Volume per atom, density, Grüneisen parameter and bulk modulus of crystals of space group P4/mmm that contain iridium

For 13 crystals of space group P4/mmm that contain iridium, the volume per atom, density, Grüneisen parameter and bulk modulus were calculated with PBEsol using VASP, and the results are collected in the table.

| crystal | volume per atom (Å³) | density (g/cm³) | Grüneisen parameter at 300 K | bulk modulus (GPa) |
|---|---|---|---|---|
| TaCo2Ir | 12.692 | 16.1 | 2.013 | 298.5 |
| AlCuIr2 | 13.038 | 15.1 | 2.141 | 257.9 |
| Al2RhIr | 13.260 | 10.9 | 2.009 | 230.2 |
| TaCu2Ir | 13.754 | 15.1 | 2.345 | 226.0 |
| TiZnIr2 | 13.897 | 14.9 | 2.081 | 250.8 |
| NiIrSi4 | 14.119 | 7.1 | 1.714 | 181.4 |
| NbAlIr2 | 14.470 | 14.5 | 2.115 | 269.0 |
| PtIr | 14.543 | 22.1 | 2.559 | 337.7 |
| AgIr3 | 14.681 | 19.4 | 2.229 | 276.6 |
| ScAlIr2 | 14.737 | 12.9 | 1.961 | 212.3 |
| NbIr | 15.555 | 15.2 | 2.303 | 284.0 |
| Al2Ir | 16.866 | 8.1 | 1.270 | 155.6 |
| Hg2Ir | 21.146 | 15.5 | 1.651 | 129.7 |

PtIr gave the largest Grüneisen parameter of all the crystals listed (2.559), and Al2Ir gave the smallest Grüneisen parameter (1.270). Crystals with a larger Grüneisen parameter mostly had a higher bulk modulus as well. TaCu2Ir did not follow this tendency. Its Grüneisen parameter was larger than that of TaCo2Ir (2.345 against 2.013), yet its bulk modulus was lower, at 226.0 GPa against 298.5 GPa.